## Crystals of space group P6_3/mmc: mean nearest-neighbour distance and formation energy

Listed here are 16 crystals of space group P6_3/mmc with their mean nearest-neighbour distance and formation energy, calculated with MACE-MPA-0 in MACE. The mean atomic mass is not a calculated result. It follows from the formula.

| crystal | mean nearest-neighbour distance (Å) | mean atomic mass (u) | formation energy (eV/atom) |
|---|---|---|---|
| NaLiO | 2.14 | 15.31 | −1.54 |
| Na3P | 2.89 | 24.99 | −0.35 |
| Zr2AlN | 2.45 | 55.86 | −1.09 |
| Ba3Nb2PbO9 | 2.20 | 63.27 | −2.71 |
| ScAuO2 | 2.08 | 68.48 | −2.32 |
| Cu3Pd | 2.60 | 74.26 | −0.10 |
| Zr2InN | 2.49 | 77.82 | −1.09 |
| InHgO2 | 2.25 | 86.85 | −1.09 |
| Ta3AlC2 | 2.29 | 98.98 | −0.61 |
| NiIrGe | 2.47 | 107.85 | −0.16 |
| Rh3W | 2.72 | 123.14 | −0.27 |
| TlSe | 2.99 | 141.68 | −0.20 |
| ScAu3 | 2.95 | 158.97 | −0.60 |
| Os3Ge | 2.68 | 160.83 | 0.38 |
| SrTl2 | 3.20 | 165.46 | −0.34 |
| Ir3W | 2.73 | 190.12 | −0.35 |

- In general, a higher formation energy goes with a larger mean nearest-neighbour distance, with some exceptions.
- NiIrGe and ScAu3 go against this tendency. The formation energy of NiIrGe is higher (−0.16 eV/atom against −0.60 eV/atom), yet its mean nearest-neighbour distance is smaller (2.47 Å against 2.95 Å).
- At 3.20 Å, the mean nearest-neighbour distance of SrTl2 is the largest in the set. The mean nearest-neighbour distance of ScAuO2 is the smallest, at 2.08 Å.
- Ta3AlC2 and ScAu3 have nearly the same formation energy, −0.61 eV/atom and −0.60 eV/atom. Their mean nearest-neighbour distances differ clearly, 2.29 Å against 2.95 Å.